Calculated ionisation energy and minimum direct gap for films that contain boron

The table below lists the ionisation energy and minimum direct gap of 10 films that contain boron, all calculated with r2SCAN in VASP.

| crystal | crystal structure | film | ionisation energy (eV) | minimum direct gap (eV) |
|---|---|---|---|---|
| RbBSe3(001) | P2_1/c | 5.9 Å | 4.85 | 1.907 |
| Al2B3As5(100) | C2 | 8.2 Å | 4.78 | 0.887 |
| AlBSb2(11-20) | R3m | 4.0 Å | 5.37 | 1.340 |
| BAs(110) | zinc blende | 11.8 Å | 5.32 | 1.531 |
| BSb(110) | zinc blende | 7.4 Å | 4.92 | 1.164 |
| GaBN2(11-20) | P3m1 | 4.3 Å | 5.38 | 1.883 |
| B3SbAs2(010) | Imm2 | 10.5 Å | 4.85 | 1.436 |
| AlB3P2N2(010) | Cm | 7.6 Å | 4.97 | 1.300 |
| GaB2N3(100) | Imm2 | 8.2 Å | 6.00 | 2.866 |
| AlBN2(010) | Pmc2_1 | 15.1 Å | 5.40 | 2.600 |

As a rule, though with exceptions, the minimum direct gap is larger where the ionisation energy is higher. AlBSb2(11-20) and RbBSe3(001) go against this. AlBSb2(11-20) has the higher ionisation energy of the two (5.37 eV against 4.85 eV), yet its minimum direct gap is smaller: 1.340 eV against 1.907 eV.

A further exception: AlB3P2N2(010) has a higher ionisation energy than B3SbAs2(010) (4.97 eV and 4.85 eV), and still its minimum direct gap of 1.300 eV is smaller than the 1.436 eV of B3SbAs2(010). AlBSb2(11-20) and AlBN2(010) are close in ionisation energy, 5.37 eV against 5.40 eV. In minimum direct gap they sit well apart, 1.340 eV against 2.600 eV.